**Lattice parameter a and maximum zone-centre phonon frequency without LO shift of crystals of space group Pm-3n**

Calculated values of lattice parameter a and maximum zone-centre phonon frequency without LO shift for 9 crystals of space group Pm-3n are collected in the table. The calculations used PET-OMAD-S in UPET.

```
crystal,a (Å),"max. phonon at Γ, no LO shift (cm⁻¹)"
Zr3Hg,5.5155,224.5
Zr3Au,5.4453,225.2
MgTa3,5.2189,312.4
Nb3Rh,5.1102,259.8
Mo3Ge,4.9055,270.6
V3Au,4.8055,252.9
V3Ge,4.7025,265.8
V3Si,4.6437,353.2
Cr3Si,4.4654,418.6
```

Cr3Si shows the highest maximum zone-centre phonon frequency without LO shift here (418.6 cm⁻¹), Zr3Hg the lowest (224.5 cm⁻¹). Crystals with a higher maximum zone-centre phonon frequency without LO shift mostly have a smaller lattice parameter a, though not without exceptions. Compare MgTa3 with V3Au: MgTa3 has the higher maximum zone-centre phonon frequency without LO shift, 312.4 cm⁻¹ against 252.9 cm⁻¹, and still its lattice parameter a (5.2189 Å) is larger than that of V3Au (4.8055 Å).